## Computed change in volume per atom, distance to the site's neighbours and substitution energy of point defects in crystals that contain zirconium

The table lists the change in volume per atom, distance to the site's neighbours and substitution energy of 11 point defects in crystals that contain zirconium, which we calculate with PBEsol in VASP 6.6.1.

| crystal | crystal structure | defect | change in volume (%) | mean distance to neighbours (Å) | substitution energy (eV) |
|---|---|---|---|---|---|
| Zr2Hf2N3 | R3m | O-doped, cell of 28 atoms | −0.01 | 2.289 | −1.3 |
| ZrO2 | P2_1/c | Hf-doped, cell of 24 atoms | −0.39 | 2.136 | −0.3 |
| ZrV2 | cubic Laves | Ta-doped, cell of 24 atoms | −0.99 | 2.987 | −0.3 |
| Zr2Cu | I4/mmm | Zn-doped, cell of 27 atoms | 0.57 | 2.960 | −0.1 |
| ZrC | rock salt | Ta-doped, cell of 32 atoms | −1.06 | 2.272 | 0.2 |
| ZrRuP | P-62m | As-doped, cell of 27 atoms | 0.88 | 2.677 | 0.8 |
| ZrZn2 | cubic Laves | Ta-doped, cell of 24 atoms | −1.35 | 3.011 | 0.8 |
| Zr2Rh | I4/mcm | Fe-doped, cell of 24 atoms | −0.68 | 2.721 | 1.2 |
| Zr3Sn | Pm-3n | W-doped, cell of 32 atoms | −1.11 | 3.174 | 1.3 |
| ZrHfMo4 | F-43m | V-doped, cell of 24 atoms | −1.37 | 3.110 | 1.6 |
| Ba2ZrSnO6 | P4/mmm | N-doped, cell of 40 atoms | 0.60 | 2.134 | 5.3 |

The change in volume per atom is largest for As-doped ZrRuP, at 0.88 %, and smallest for V-doped ZrHfMo4, at −1.37 %. In most cases a larger change in volume per atom comes with a smaller distance to the site's neighbours. Zn-doped Zr2Cu departs from this tendency. Its change in volume per atom is larger than that of Ta-doped ZrC (0.57 % against −1.06 %), but its distance to the site's neighbours is larger (2.960 Å against 2.272 Å). All defects carry no charge. Their energies assume that atoms are exchanged with the pure elements.